Crystals of two elements, volume per atom, degree of spin polarisation near the Fermi level and Fermi velocity

Calculated values of the volume per atom, degree of spin polarisation near the Fermi level and Fermi velocity follow for 8 crystals of two elements. The method is RPBE, and the program is VASP.

\begin{tabular}{lrrr}
\hline
crystal & volume per atom (Å³) & degree of spin polarisation (\%) & mean Fermi velocity (×10⁵ m/s) \\
\hline
MnFe3 (P4/mmm) & 11.52 & 49.90 & 2.7 \\
AlCo (P4/nmm) & 12.84 & 36.10 & 3.1 \\
CrN (rock salt) & 9.25 & 75.74 & 2.2 \\
FeSi (P6\_3/mmc) & 16.05 & 53.76 & 2.8 \\
AlCo (R-3m) & 12.68 & 48.17 & 3.3 \\
MnZn (CsCl type) & 14.15 & 19.03 & 3.5 \\
CoSi (CsCl type) & 11.00 & 58.59 & 2.5 \\
FeSi (rock salt) & 13.45 & 58.33 & 2.7 \\
\hline
\end{tabular}

A higher Fermi velocity generally goes with a lower degree of spin polarisation near the Fermi level. FeSi (P6_3/mmc) and MnFe3 run against this tendency. FeSi (P6_3/mmc) has the higher Fermi velocity, 2.8 ×10⁵ m/s against 2.7 ×10⁵ m/s, but its degree of spin polarisation near the Fermi level, 53.76 %, is higher than the 49.90 % of MnFe3. In the table, CrN has the highest degree of spin polarisation near the Fermi level, at 75.74 %, and MnZn has the lowest degree of spin polarisation near the Fermi level, at 19.03 %.